Using VASP at the PBE+D3(BJ) level, we obtain the change in volume per atom and distance to the site's neighbours of 13 point defects in crystals that contain tellurium, listed in the table.

```
crystal       crystal structure                      defect  change in volume (%)  mean distance to neighbours (Å)
Mo4TeSe3S4                 P3m1  Bi-doped, cell of 36 atoms                  2.81                           2.9152
Bi3Sb3Te5Se4                 Cm  Cl-doped, cell of 30 atoms                  0.83                           3.1776
In2Te3                     R-3m                    8.33% Bi                 -0.10                           3.1329
Sb2Te3                     R-3m  Bi-doped, cell of 35 atoms                 -0.32                           3.0444
BiSb3Te3Se3                  P1  Pb-doped, cell of 30 atoms                 -0.34                           3.1381
Hf2TeSe3                   P3m1   S-doped, cell of 24 atoms                 -0.61                           2.5674
HfSiTe                   P4/nmm                    12.5% Zr                 -0.80                           2.8411
Mo2Te2SeS                  P3m1                    12.5% Sb                 -0.83                           2.7748
In2Te5                   Cmc2_1                      25% Sn                 -0.91                           3.0140
Sb4Te5Se                   P2/m  As-doped, cell of 40 atoms                 -0.98                           2.9400
W3MoTe8                      Pm                    6.25% As                 -1.58                           2.6216
Te                       P3_221   P-doped, cell of 27 atoms                 -1.96                           2.6186
Ga3InTe4                   P3m1                      25% As                 -7.59                           2.4707
```

Cl-doped Bi3Sb3Te5Se4 has the largest distance to the site's neighbours in the table (3.1776 Å), and Ga3InTe4 with 25% As has the smallest distance to the site's neighbours (2.4707 Å). In most cases a larger distance to the site's neighbours comes with a larger change in volume per atom. Pb-doped BiSb3Te3Se3 departs from this tendency. Its distance to the site's neighbours is larger than that of Bi-doped Mo4TeSe3S4 (3.1381 Å against 2.9152 Å), but its change in volume per atom is smaller (-0.34 % against 2.81 %).